### Mean nearest-neighbour distance and density for a set of crystals of space group P-42_1m that contain oxygen

Table 1 lists the mean nearest-neighbour distance and density of 8 crystals of space group P-42_1m that contain oxygen, calculated at the PET-MAD-S 1.6 level with UPET. Mean atomic masses were taken from the formulas and are not results of the calculations.

```
crystal     mean nearest-neighbour distance (Å)  density (g/cm³)  mean atomic mass (u)
HfSiO4                                    1.829             7.46                 45.10
RuWO4                                     1.935             8.87                 58.15
AlGaTeO6                                  1.915             5.89                 35.59
WMoO4                                     1.986             8.55                 57.30
Ba2ZnGe2O7                                1.920             5.09                 49.77
SiGeO4                                    1.786             5.34                 27.45
Ba2MgGe2O7                                1.922             4.73                 46.35
HfTiO4                                    1.972             7.01                 48.39
```

A higher mean atomic mass is, for most entries, accompanied by a larger mean nearest-neighbour distance. Exceptions do occur. HfSiO4 has a higher mean atomic mass than AlGaTeO6 (45.10 u against 35.59 u), yet its mean nearest-neighbour distance is smaller (1.829 Å against 1.915 Å). Among the crystals listed, the largest mean nearest-neighbour distance is found for WMoO4, at 1.986 Å, while SiGeO4 has the smallest, at 1.786 Å.